# Results for crystals that contain rubidium: Debye temperature, bulk modulus and formation energy

The following table gives the Debye temperature, bulk modulus and formation energy of 7 crystals that contain rubidium, as calculated in the unnamed code with r2SCAN.

```
crystal       structure  elastic Debye temperature (K)  bulk modulus (GPa)  formation energy (eV/atom)
Rb2KTa2NbO9        P3m1                          311.7               128.8                      -2.814
RbKSn2O3           R-3m                          274.1                29.7                      -1.577
CsRb3F4           Pm-3m                          205.3                28.6                      -2.855
RbGe2AsBr2        P-6m2                          197.9                34.3                      -0.614
Rb3Cr2Cl9      P6_3/mmc                          175.0                14.3                      -1.903
Cs3Rb2Ca2As3       Imm2                          172.1                20.2                      -0.718
Cs3RbH4           Pm-3m                          153.5                10.1                      -0.255
```

In most cases, a higher Debye temperature goes together with a higher bulk modulus. Compare RbKSn2O3 and RbGe2AsBr2: the Debye temperature is higher for RbKSn2O3 (274.1 K as opposed to 197.9 K), yet the bulk modulus of RbKSn2O3 is lower, at 29.7 GPa against 34.3 GPa.